The following table brings together 14 crystals of space group P-62m, with mean nearest-neighbour distance, formation energy and density for each, as calculated with WC in the program SIESTA.

```
crystal	mean nearest-neighbour distance (Å)	formation energy (eV/atom)	density (g/cm³)
Ca3Ag3Sb2As	2.88	-0.77	6.1
YGaPt	2.76	-1.11	10.2
Ca3Ag3AsP2	2.76	-0.86	5.4
NbWSi	2.56	-0.47	11.0
NaS	2.53	-0.94	2.0
NbReSi	2.53	-0.55	11.5
NbCrSi	2.47	-0.52	6.9
TaNb2N3	2.21	-1.56	10.5
TaW2N3	2.20	-0.84	15.8
TaMo2N3	2.19	-1.01	11.2
RbO	2.14	-1.19	4.1
La6TiVO12	2.11	-3.13	4.6
Y3TiO6	2.05	-3.30	4.0
TiO	2.01	-2.79	5.2
```

At one end of the range stands Ca3Ag3Sb2As, whose mean nearest-neighbour distance of 2.88 Å is the largest here. At the other end is TiO, with 2.01 Å. There is a general trend linking the two properties. Crystals whose formation energy is higher mostly have a mean nearest-neighbour distance that is larger too. NbCrSi and YGaPt go against the tendency: NbCrSi has the higher formation energy of the two (-0.52 eV/atom against -1.11 eV/atom), while its mean nearest-neighbour distance is smaller (2.47 Å against 2.76 Å). The same kind of departure appears for NbWSi and Ca3Ag3Sb2As. Here NbWSi is the crystal with the higher formation energy, at -0.47 eV/atom rather than -0.77 eV/atom, but its mean nearest-neighbour distance, 2.56 Å, is smaller than the 2.88 Å of Ca3Ag3Sb2As.